**Calculated volume per atom and minimum direct gap of crystals of two elements**

For 16 crystals of two elements, the volume per atom and minimum direct gap were calculated with PBE, using the unnamed code, and are given below.

| crystal | volume per atom (Å³) | minimum direct gap (eV) |
|---|---|---|
| CsI (zinc blende) | 83.51 | 3.9 |
| MoSi2 (P6_222) | 13.54 | 0.5 |
| LiCl (rock salt) | 17.08 | 6.3 |
| SiC (P6_3mc) | 10.50 | 3.3 |
| SiO2 (P6_222) | 14.01 | 5.7 |
| AlSb (zinc blende) | 30.16 | 1.3 |
| BeTe (zinc blende) | 22.71 | 3.6 |
| TeO2 (P2_12_12_1) | 15.93 | 3.0 |
| CuI (zinc blende) | 28.06 | 1.1 |
| BP (zinc blende) | 11.76 | 3.4 |
| CsI (CsCl type) | 50.82 | 3.8 |
| SiO2 (P3_221) | 13.36 | 6.0 |
| K2S (antifluorite) | 34.61 | 2.5 |
| BAs (P6_422) | 12.92 | 2.1 |
| Li2S (antifluorite) | 15.48 | 4.2 |
| FeS2 (Pa-3) | 13.15 | 0.4 |

The minimum direct gap ranged from 0.4 eV for FeS2 to 6.3 eV for LiCl. The minimum direct gaps did not follow the volumes per atom in any clear way. Splitting the table into the 3 crystals that contain oxygen and the rest gave mean minimum direct gaps of 4.9 eV and 2.8 eV.